Using PBEsol in GPAW, I worked out the surface energy and ionisation energy for 9 films with (001) faces, and these calculated values make up the table below.

| crystal | crystal structure | film | surface energy (J/m²) | ionisation energy (eV) |
|---|---|---|---|---|
| ZnSb2O6(001) | P4_2/mnm | 4.7 Å | 2.166 | 7.1 |
| BaSe(001) | rock salt | 9.8 Å | 0.331 | 4.3 |
| SnO2(001) | P4_2/mnm | 8.0 Å | 2.087 | 6.5 |
| TeO2(001) | P4_12_12 | 5.6 Å | 0.974 | 5.9 |
| ScTaO4(001) | C2/m | 19.5 Å | 0.725 | 6.7 |
| RbAuTe(001) | Pmma | 14.4 Å | 0.098 | 3.6 |
| KH(001) | rock salt | 5.6 Å | 0.148 | 3.8 |
| Sc2TaNbO8(001) | Immm | 10.3 Å | 0.560 | 7.1 |
| GaAs(001) | Pa-3 | 6.9 Å | 0.386 | 5.3 |

Taking the 5 crystals that contain oxygen on their own gives a mean ionisation energy of 6.7 eV, while the rest of the table averages 4.2 eV. Crystals whose ionisation energy is higher mostly turn out to have a higher surface energy as well. Sc2TaNbO8(001) goes against this. Its ionisation energy is higher than that of SnO2(001) (7.1 eV against 6.5 eV), yet its surface energy is lower (0.560 J/m² against 2.087 J/m²).